Values of band gaps for crystals that contain antimony

We calculated band gaps for 7 crystals that contain antimony. The method was rSCAN and the program was VASP. The results are collected in the table below. These results rest on structures relaxed with rVV10, which is another method than the one used here. The mean atomic mass follows from the formula alone. No calculation of the crystal is needed for it.

```
crystal            band gap (eV)  mean atomic mass (u)
GeBi3SbS7 (P3m1)            0.74                  87.1
SnBiSbTe4 (R3m)             0.43                 137.1
GeBi3SbSe7 (P3m1)           0.41                 114.5
BSbN2 (P-6m2)               0.00                  40.1
GeBi3SbTe7 (P3m1)           0.51                 142.9
SnBiSbS4 (R3m)              0.65                  82.5
SnBiSbSe4 (R3m)             0.32                 109.3
```

For the band gap, the two ends of the range are GeBi3SbS7 and BSbN2. GeBi3SbS7 sits at the top with 0.74 eV, and BSbN2 sits at the bottom with 0.00 eV. We find no clear trend connecting mean atomic mass and band gap for these crystals. The series GeBi3SbS7 0.74 eV, GeBi3SbSe7 0.41 eV, GeBi3SbTe7 0.51 eV follows one element down its group. The band gap does not rise or fall throughout.